For 10 crystals that contain copper, the minimum optical phonon frequency, volume per atom, formation energy and maximum zone-centre phonon frequency without LO shift were calculated with PET-MAD-S 1.6, using UPET 0.3.1. The results are given in the following table.

```
crystal	structure	min. optical phonon at Γ (cm⁻¹)	volume per atom (Å³)	formation energy (eV/atom)	max. phonon at Γ, no LO shift (cm⁻¹)
Cs2ScCuI6	Fm-3m	-59	38.92	-1.44	186
CsCuCl2	Cmcm	-56	26.92	-1.43	262
Na2CuBr3	P-3m1	-28	23.49	-1.34	217
CuAg2Br3	P-3m1	19	22.37	-0.45	148
CuAu2Sb2	I4/mmm	-55	21.97	0.36	183
MgCuPCl	I-4m2	17	18.23	-0.59	405
SrCu4CS	P-6m2	-156	17.00	0.40	683
InCuAu2	Heusler	71	16.94	-0.09	136
Al5Cu	P2/m	88	15.00	-0.04	377
ScCu2	I4/mmm	159	14.92	-0.25	254
```

Crystals with a larger volume per atom generally had a lower minimum optical phonon frequency. This did not hold for Na2CuBr3 and SrCu4CS. The volume per atom of Na2CuBr3, 23.49 Å³, exceeded that of SrCu4CS, 17.00 Å³, but the minimum optical phonon frequency of Na2CuBr3 was higher, at -28 cm⁻¹ against -156 cm⁻¹. For SrCu4CS and InCuAu2, the volume per atom nearly coincided (17.00 Å³ against 16.94 Å³), but the minimum optical phonon frequency did not (-156 cm⁻¹ against 71 cm⁻¹). The minimum optical phonon frequency ranged from -156 cm⁻¹ for SrCu4CS to 159 cm⁻¹ for ScCu2. The phonon frequencies were listed in the table, with imaginary frequencies given as negative numbers. Any such frequency meant that the structure was not stable as given. The calculations gave no indication of whether every crystal considered could be synthesized. Some were known only as hypothetical structures.